# Surface energy and mean nearest-neighbour distance in films with (001) faces

Here we compare 10 films with (001) faces. We calculate their surface energy and mean nearest-neighbour distance with PET-OMat-S, using UPET 0.3.1.

```
crystal         crystal structure    film  surface energy (J/m²)  mean nearest-neighbour distance (Å)
SnSe(001)               rock salt  12.0 Å                   0.06                                2.773
Pb3Se2S(001)                 Immm   6.4 Å                   0.49                                2.992
Ni3Sn2Bi2(001)               C2/m  10.4 Å                   0.53                                2.598
Al2CuAg2(001)                C2/m   4.6 Å                   0.98                                2.689
PtSi(001)                    Pnma   8.9 Å                   1.37                                2.434
NiPdSi2(001)               P2_1/m   5.9 Å                   1.39                                2.294
Ni2RuSi6(001)                Immm   5.8 Å                   1.49                                2.337
ZrSi2(001)                   Cmcm   7.4 Å                   1.53                                2.544
Sc2AlN3(001)                 Immm   9.2 Å                   2.44                                2.057
Ta2B(001)                    Pbcn   5.6 Å                   2.52                                2.258
```

Where the surface energy is higher, the mean nearest-neighbour distance tends to be smaller. Compare ZrSi2(001) and NiPdSi2(001). The surface energy of ZrSi2(001) is higher, 1.53 J/m² against 1.39 J/m², but its mean nearest-neighbour distance is larger: 2.544 Å against 2.294 Å. The mean nearest-neighbour distance is largest for Pb3Se2S(001) and smallest for Sc2AlN3(001): 2.992 Å against 2.057 Å.